### Mean nearest-neighbour distances, crystals of space group P6_3mc

The mean nearest-neighbour distances of 8 crystals of space group P6_3mc were calculated with r2SCAN, using the unnamed code, and are given in the table. Mean atomic mass is taken from the formula alone.

| crystal | mean nearest-neighbour distance (Å) | mean atomic mass (u) |
|---|---|---|
| SrSnSe3 | 2.769 | 88.6 |
| La4MnS6O | 2.534 | 68.2 |
| HfSiC2 | 1.948 | 57.6 |
| CrAlMoC | 2.174 | 46.7 |
| TiAlMoC | 2.270 | 45.7 |
| MoSiC2 | 1.929 | 37.0 |
| ZrSiC2 | 1.954 | 35.8 |
| TiSiC2 | 1.915 | 25.0 |

Mean nearest-neighbour distance is largest for SrSnSe3 (2.769 Å) and smallest for TiSiC2 (1.915 Å). A larger mean nearest-neighbour distance generally goes with a higher mean atomic mass here, though not in every case. One exception: the mean nearest-neighbour distance of TiAlMoC is larger than that of HfSiC2, 2.270 Å against 1.948 Å, yet its mean atomic mass, 45.7 u, is lower than 57.6 u. With mean nearest-neighbour distance at 1.948 Å for HfSiC2 and 1.915 Å for TiSiC2, mean atomic mass still separates them: 57.6 u and 25.0 u.

These results do not tell whether every crystal here can be made, and some exist only on paper.